**Films that contain titanium: surface energy, work function and mean nearest-neighbour distance**

For 16 films that contain titanium, the surface energy, work function and mean nearest-neighbour distance were calculated with PBEsol, using VASP, and are listed in the table.

```
crystal         crystal structure    film  surface energy (J/m²)  work function (eV)  mean nearest-neighbour distance (Å)
TiMoN2(11-20)               P-6m2   5.2 Å                   1.65                 3.3                                 1.96
Ti3MoN2(010)                 Imm2   6.2 Å                   2.12                 3.6                                 2.00
HfTiN(100)                 Pmn2_1   4.7 Å                   2.65                 3.5                                 2.01
HfTiN2(11-20)               P-6m2   6.0 Å                   2.26                 4.0                                 2.02
ZrTi2N3(010)                 Immm   8.7 Å                   1.50                 2.6                                 2.08
ZrTi4N5(001)                 Immm  22.7 Å                   2.92                 3.0                                 2.08
TiTa2W2C5(110)             I4/mmm   6.6 Å                   1.68                 3.9                                 2.10
TiC(001)                rock salt   8.6 Å                   1.91                 4.5                                 2.10
TiNiSi(110)          half-Heusler   5.9 Å                   2.62                 4.2                                 2.32
TiFe(110)               CsCl type   4.1 Å                   2.68                 4.3                                 2.36
TiAlCoRh(110)                P4mm   8.5 Å                   1.87                 4.5                                 2.46
TiSe(001)                    Pnma   6.2 Å                   1.02                 4.0                                 2.52
TiW2(11-20)             CdI2 type   8.9 Å                   2.91                 4.7                                 2.63
TiAu2(100)                 I4/mmm   6.8 Å                   2.03                 4.4                                 2.69
TiAl2(001)                   Cmcm   5.6 Å                   1.86                 4.2                                 2.71
TiTaAl2(110)                 Pmmm   9.3 Å                   2.01                 4.6                                 2.75
```

The mean nearest-neighbour distance ranges from 1.96 Å for TiMoN2(11-20) to 2.75 Å for TiTaAl2(110). In most cases, a crystal whose mean nearest-neighbour distance is larger also has a larger work function. For TiSe(001) and TiC(001), the relation is reversed. The mean nearest-neighbour distance of TiSe(001) is larger (2.52 Å against 2.10 Å), but its work function is smaller (4.0 eV against 4.5 eV).